For 9 crystals of space group I4_1/amd, the table gives the band gaps as calculated with r2SCAN. The calculations were run in the unnamed code. The mean atomic mass is taken from the formula of each crystal and does not come from the calculations.

```
crystal  band gap (eV)  mean atomic mass (u)
HfO2               5.0                  70.2
ZrO2               4.5                  41.1
CaCrO4             2.6                  26.0
TiO2               2.5                  26.6
Mn3O4              0.7                  32.7
LuAgO2             0.3                  78.7
LaSi2              0.0                  65.0
Sc2O               0.0                  35.3
Cu3O4              0.0                  36.4
```

In the series TiO2 2.5 eV, ZrO2 4.5 eV, HfO2 5.0 eV, only one element changes, moving down a group of the periodic table, and the band gap rises at each step. For these crystals, the band gap does not follow the mean atomic mass in any clear way.